## Results for point defects in crystals that contain oxygen: defect formation energy and maximum gap near the Fermi level

Below, the defect formation energy and maximum gap near the Fermi level are listed for 15 point defects in crystals that contain oxygen. These values were obtained from calculations with PBEsol in GPAW 26.7.0.

\begin{tabular}{lrrrr}
\hline
crystal & crystal structure & defect & defect formation energy (eV) & max. gap near the Fermi level (eV) \\
\hline
ZrHfO4 & Cmmm & Hf vacancy, cell of 23 atoms & 15.5 & 3.27 \\
Mg2ZnCdO4 & P3m1 & Zn vacancy, cell of 31 atoms & 5.8 & 1.01 \\
CdAs2O6 & P-31m & As interstitial, cell of 28 atoms & 5.1 & 1.25 \\
Ca2GeO4 & P2\_1/c & Ge-on-Ca antisite (site 2 of 2), cell of 28 atoms & 4.8 & 3.15 \\
Al2CoO4 & spinel & Co-on-Al antisite, cell of 28 atoms & 4.7 & 0.55 \\
SnPbO3 & cubic perovskite & Pb vacancy, cell of 39 atoms & 4.4 & 1.50 \\
CdSb2O6 & P-31m & O vacancy, cell of 26 atoms & 3.5 & 1.33 \\
Na2SO4 & Cmcm & O vacancy (3-fold site), cell of 27 atoms & 3.0 & 4.40 \\
SiGe2SnO8 & P1 & O vacancy (site 2 of 8), cell of 35 atoms & 2.9 & 3.25 \\
MgZnO2 & R-3m & Zn-on-Mg antisite, cell of 28 atoms & 2.8 & 2.23 \\
Si2GeSnO8 & C2/m & Ge-on-Si antisite, cell of 36 atoms & 2.7 & 2.45 \\
MgO & wurtzite & H interstitial, cell of 49 atoms & 2.5 & 3.28 \\
NaCoO2 & R-3m & Na vacancy, cell of 27 atoms & 1.5 & 0.76 \\
In2CdO4 & spinel & In-on-Cd antisite, cell of 28 atoms & -0.4 & 0.71 \\
In2SiGeO7 & Cm & Si-on-In antisite, cell of 33 atoms & -0.8 & 2.10 \\
\hline
\end{tabular}

The maximum gap near the Fermi level ranges from 0.55 eV for the Co-on-Al antisite in Al2CoO4 to 4.40 eV for the O vacancy in Na2SO4. In this table, the defect formation energy does not follow the maximum gap near the Fermi level in any clear way. A mean maximum gap near the Fermi level of 1.07 eV is found for the 4 crystals that contain cadmium, compared with 2.45 eV for the rest. Although their maximum gaps near the Fermi level are nearly the same, 3.27 eV for the Hf vacancy in ZrHfO4 and 3.25 eV for the O vacancy in SiGe2SnO8, the two differ clearly in defect formation energy: 15.5 eV for the Hf vacancy in ZrHfO4, 2.9 eV for the O vacancy in SiGe2SnO8. The energies listed are for neutral defects, where atoms are exchanged with the pure elements.